## Calculated ionisation energy and band gap for films with (10-10) faces

This entry collects ionisation energy and band gap for 7 films with (10-10) faces. None of the values is measured: I calculated all of them in VASP with PBEsol. Before these calculations I relaxed the crystal structures with a different method, PBE.

```
crystal         crystal structure              film  ionisation energy (eV)  band gap (eV)
CdS(10-10)               wurtzite            14.6 Å                     6.0            1.3
ZnO(10-10)               wurtzite            11.4 Å                     5.9            0.9
ZnSe(10-10)              wurtzite             3.5 Å                     5.8            2.2
CdSe(10-10)              wurtzite            11.4 Å                     5.7            1.1
CuCl(10-10)              wurtzite            10.0 Å                     5.5            1.2
Cs2BrCl(10-10)               R-3m             7.4 Å                     5.1            3.7
SiGe(10-10)              wurtzite  10.3 Å, H-capped                     4.4            0.8
```

No crystal here exceeds the band gap of Cs2BrCl(10-10), which is 3.7 eV, and none falls below that of SiGe(10-10), which is 0.8 eV. Knowing the band gap of a crystal in this table tells little about its ionisation energy.